The bulk modulus, elastic constant C33 and elastic constant C11 in this table belong to 9 crystals that contain tungsten and result from calculations with PET-OMat-S in UPET 0.3.1.

```
crystal             bulk modulus (GPa)  C33 (GPa)  C11 (GPa)
CrW2MoN4 (P3m1)                  304.7     661.82     531.51
W5Mo2N7 (P-6m2)                  354.6     560.33     588.73
Ta2Nb3WC3N3 (P31m)               314.1     556.96     536.70
Ru3W2 (R-3m)                     275.4     482.54     429.31
W3MoSi4Ge4 (I4mm)                184.2     390.95     399.79
Ti3W5 (R32)                      214.6     288.24     296.50
HfWSi (P3m1)                     151.3     269.26     211.15
Hf2VMn4W (R-3m)                  192.0     267.33     287.39
Zr2WSi2 (P4/mbm)                 164.4     250.38     332.41
```

You can see a tendency for the bulk modulus to be higher where the elastic constant C11 is higher. Compare W3MoSi4Ge4 and Ti3W5: the elastic constant C11 is 399.79 GPa for W3MoSi4Ge4 and 296.50 GPa for Ti3W5, while the bulk modulus is 184.2 GPa and 214.6 GPa. So W3MoSi4Ge4 has the higher elastic constant C11 but a lower bulk modulus.

The trend also fails for Zr2WSi2 and Hf2VMn4W. Here Zr2WSi2 reaches a higher elastic constant C11 than Hf2VMn4W does (332.41 GPa and 287.39 GPa), while the bulk modulus of Zr2WSi2 is lower than that of Hf2VMn4W (164.4 GPa and 192.0 GPa). Averaged over the 3 crystals that contain nitrogen, the bulk modulus comes to 324.5 GPa. The other crystals give a mean of 197.0 GPa. Of all entries, W5Mo2N7 shows the highest bulk modulus (354.6 GPa) and HfWSi the lowest (151.3 GPa).